Calculated minimum direct gap and mean nearest-neighbour distance of crystals of space group Cmmm that contain oxygen

For 8 crystals of space group Cmmm that contain oxygen, the minimum direct gap and mean nearest-neighbour distance were calculated with r2SCAN using VASP 6.6.1, and the results are given below. The mean atomic mass is taken from the formula rather than from the calculations.

| crystal | minimum direct gap (eV) | mean nearest-neighbour distance (Å) | mean atomic mass (u) |
|---|---|---|---|
| ZrSi3O8 | 2.32 | 1.7550 | 25 |
| HfSiO4 | 2.46 | 1.8425 | 45 |
| VAlO4 | 0.46 | 1.8637 | 24 |
| VGaO4 | 0.68 | 1.8766 | 31 |
| VInO4 | 0.91 | 1.9068 | 38 |
| Ta2O5 | 3.28 | 1.9364 | 63 |
| La2TaAlO7 | 1.27 | 2.1148 | 54 |
| BaSr2Ti3O9 | 2.45 | 2.1237 | 40 |

- A higher mean atomic mass is, as a rule, accompanied by a larger minimum direct gap.
- Compare VInO4 and ZrSi3O8: the mean atomic mass is 38 u for VInO4 and 25 u for ZrSi3O8, while the minimum direct gap is 0.91 eV and 2.32 eV. So the crystal with the higher mean atomic mass here has the smaller minimum direct gap.
- At 3.28 eV, the minimum direct gap of Ta2O5 is the largest in the table. The smallest is that of VAlO4, at 0.46 eV.
- Averaged over the 3 crystals that contain vanadium, the minimum direct gap is 0.68 eV. For the rest it is 2.36 eV.